**Calculated surface energy, band gap, density of states near the Fermi level and work function for films with (010) faces that contain nitrogen**

Below are surface energy, band gap, density of states near the Fermi level and work function of 20 films with (010) faces that contain nitrogen. All values come from r2SCAN calculations in VASP.

```
crystal,crystal structure,film,surface energy (J/m²),band gap (eV),DOS within 0.2 eV of the Fermi level (states/eV per atom),work function (eV)
Zr2NbCN2(010),Imm2,6.8 Å,1.517,0.000,0.3,2.7
ZrHfTiN3(010),Imm2,6.7 Å,1.565,0.000,0.4,2.3
HfTi4N5(010),Immm,4.3 Å,1.584,0.000,0.6,2.6
Zr2HfN3(010),Immm,6.8 Å,1.595,0.000,0.3,2.0
Ti2CN(010),Cmmm,10.6 Å,1.610,0.000,0.3,3.4
HfTi2CN2(010),Imm2,6.5 Å,1.655,0.000,0.4,2.9
ZrHf4N5(010),Immm,9.0 Å,1.717,0.000,0.4,2.1
Ti3MoN2(010),Imm2,6.2 Å,1.985,0.000,0.8,3.5
Ti2Mo2CN(010),Imm2,8.4 Å,2.058,0.000,0.8,3.8
TiNb2N3(010),Cmcm,22.9 Å,2.209,0.000,0.4,3.7
Hf4CN(010),Cmmm,15.1 Å,2.332,0.000,0.5,3.5
HfTiN(010),Cmmm,3.7 Å,2.705,0.000,1.0,3.8
ZrHf2TiN4(010),C2/m,7.9 Å,2.889,0.000,0.5,3.4
ZrHf3N4(010),C2/m,8.0 Å,2.928,0.000,0.5,3.5
TiNbCN(010),C2/m,6.1 Å,3.050,0.000,0.4,3.6
Hf4CN3(010),C2/m,8.0 Å,3.228,0.000,0.5,3.4
Nb3CN2(010),Amm2,9.1 Å,3.250,0.000,0.5,4.2
TaNbN2(010),Pmm2,4.4 Å,3.363,0.000,0.9,4.1
Ta2NbCN2(010),Amm2,9.2 Å,3.371,0.000,0.4,4.6
Ta3CN2(010),Amm2,13.5 Å,3.611,0.000,0.3,4.6
```

In most cases, the surface energy increases as the work function does. The trend does not hold for Ti2Mo2CN(010) and Hf4CN3(010). With 3.8 eV against 3.4 eV, the work function of Ti2Mo2CN(010) is larger, while its surface energy, 2.058 J/m² against 3.228 J/m², is lower. Ta3CN2(010) has the highest surface energy in the table, 3.611 J/m². The lowest surface energy, 1.517 J/m², belongs to Zr2NbCN2(010).